The table lists the net spin moment per atom, formation energy, density and band gap of 7 crystals of space group C2/m. All values were calculated with LDA in CP2K 2026.2. Measured band gaps are usually larger than those calculated with LDA.

| crystal | net moment per atom (μB) | formation energy (eV/atom) | density (g/cm³) | band gap (eV) |
|---|---|---|---|---|
| CrNiB8 | 0.000 | -0.0452 | 4.491 | 0.00 |
| MnCrB8 | 0.049 | -0.3403 | 4.548 | 0.00 |
| CrPSe3 | 0.558 | -0.2322 | 5.141 | 0.00 |
| CrPTe3 | 0.549 | 0.0110 | 5.972 | 0.00 |
| MnSbSe2I | 1.000 | -0.4162 | 6.051 | 0.36 |
| MnPTe3 | 0.000 | 0.0381 | 6.125 | 0.00 |
| MnBiSe2I | 1.000 | -0.4528 | 7.030 | 0.43 |

The highest formation energy in the table belongs to MnPTe3, at 0.0381 eV/atom. The lowest belongs to MnBiSe2I, at -0.4528 eV/atom. As a rule, a higher formation energy goes with a smaller band gap in this table. The mean formation energy is -0.3671 eV/atom for the 3 crystals that contain selenium. It is -0.0841 eV/atom for the others.